We calculate the minimum optical phonon frequency, bulk modulus and Young's modulus of 10 crystals of space group Imm2 that contain phosphorus. We use PBE and run the calculations in VASP. The table below shows the results.

| crystal | min. optical phonon at Γ (cm⁻¹) | bulk modulus (GPa) | Young's modulus (GPa) |
|---|---|---|---|
| GaIn4As3P2 | 45.55 | 54.5 | 75.2 |
| In3AsP2 | 55.99 | 55.0 | 74.0 |
| Ga5Sb2As2P | 51.07 | 55.2 | 88.8 |
| Al3SbAsP | 72.87 | 64.4 | 93.4 |
| Al5SbAs3P | 60.22 | 65.6 | 95.9 |
| Al5As4P | 77.48 | 70.2 | 103.5 |
| AlGaInP3 | 75.55 | 72.2 | 105.0 |
| Al3As2P | 95.91 | 72.3 | 106.0 |
| Al3Ga2As2P3 | 81.03 | 73.8 | 112.5 |
| TaVP2 | 173.42 | 184.6 | 279.1 |

TaVP2 has the highest Young's modulus in the table, at 279.1 GPa. In3AsP2 has the lowest, at 74.0 GPa. The table shows a trend. The Young's modulus is usually higher in crystals whose bulk modulus is higher. GaIn4As3P2 has a bulk modulus of 54.5 GPa and a Young's modulus of 75.2 GPa. In3AsP2 has a higher bulk modulus, 55.0 GPa. Its Young's modulus, 74.0 GPa, is nonetheless lower. This pair goes against the trend.